# Mean nearest-neighbour distance and ionisation energy for a set of single layers

For 14 single layers, we calculated the mean nearest-neighbour distance and ionisation energy with r2SCAN+rVV10, using the unnamed plane-wave code, and collect the results in the following table.

| crystal | mean nearest-neighbour distance (Å) | ionisation energy (eV) |
|---|---|---|
| MgMn2O8 | 1.6268 | 8.7 |
| AlGa2N3 | 1.8043 | 5.6 |
| AgBP2S6 | 2.0396 | 5.9 |
| MoS2 | 2.4030 | 6.2 |
| ZnCl2 | 2.4549 | 8.2 |
| Hf4PtTeSeS8 | 2.5232 | 5.3 |
| MoSe2 | 2.5265 | 5.6 |
| CrBr2 | 2.5376 | 5.3 |
| HfTi2Se6 | 2.5743 | 5.5 |
| SiSbTe3 | 2.5908 | 5.1 |
| SnSeS | 2.6257 | 6.5 |
| InSe | 2.6418 | 6.3 |
| MoTe2 | 2.7192 | 5.1 |
| CaPb3I8 | 3.1798 | 6.6 |

The mean ionisation energy is 5.2 eV for the 3 crystals that contain tellurium and 6.4 eV for all other entries. The ionisation energy does not follow the mean nearest-neighbour distance in any obvious way here.